We calculate Fermi velocities for 12 crystals of two elements with PBE, using Elk, and list them below. A prior relaxation with r2SCAN supplies the structures used here. Unlike the other values, the mean atomic mass follows directly from the formula.

```
crystal,structure,mean atomic mass (u),mean Fermi velocity (×10⁵ m/s)
PtW,Pmma,189.46,3.99
VN,rock salt,32.47,4.36
PdRu,P4/mmm,103.75,3.78
WN,wurtzite,98.92,3.98
RhRu,R-3m,101.99,6.09
ZrC,NiAs type,51.62,6.61
TaC,zinc blende,96.48,6.94
TiPd,R-3m,77.14,3.01
TiN,rock salt,30.94,7.08
RuSi,NiAs type,64.58,2.32
NaPb,R-3m,115.09,7.61
Ag3Pt,Cu3Au type,129.67,8.46
```

At the top in Fermi velocity stands Ag3Pt with 8.46 ×10⁵ m/s, at the bottom RuSi with 2.32 ×10⁵ m/s. The table shows no consistent connection between Fermi velocity and mean atomic mass.